# Crystals of space group P4/mmm compared by maximum zone-centre phonon frequency without LO shift and elastic constant C33

The table lists the maximum zone-centre phonon frequency without LO shift and elastic constant C33 of 13 crystals of space group P4/mmm, calculated with PET-OMat-S in UPET 0.3.1.

```
crystal    max. phonon at Γ, no LO shift (cm⁻¹)  C33 (GPa)
W2SiN                                    500.27        474
Pt2WMo                                   206.61        435
Mn2FeSiC                                 710.63        424
Sc3GaN4                                  658.77        335
Mn6AlAuC2                                671.25        295
Nb6PdPt                                  222.06        231
CuIr                                     235.59        228
MnNi3Pt2                                 254.60        211
ZnAgPt2                                  206.42        185
LaGa5Ir                                  212.18        146
MnCuTe2                                  158.55        114
La2ZnRh                                  128.76         76
La6AlPb                                  162.56         54
```

Crystals with higher elastic constants C33 mostly have higher maximum zone-centre phonon frequencies without LO shift as well. The trend does not always hold. Pt2WMo has a higher elastic constant C33 than MnNi3Pt2 (435 GPa against 211 GPa), yet its maximum zone-centre phonon frequency without LO shift is lower: 206.61 cm⁻¹ compared with 254.60 cm⁻¹.

The tendency likewise fails for W2SiN and Mn2FeSiC. With 474 GPa against 424 GPa, W2SiN has the higher elastic constant C33, while its maximum zone-centre phonon frequency without LO shift (500.27 cm⁻¹) is lower than that of Mn2FeSiC (710.63 cm⁻¹). Averaged over the 3 crystals that contain lanthanum, the elastic constant C33 is 92 GPa. For the remaining crystals it is 293 GPa. At 474 GPa, the elastic constant C33 of W2SiN is the highest in the table. At 54 GPa, that of La6AlPb is the lowest.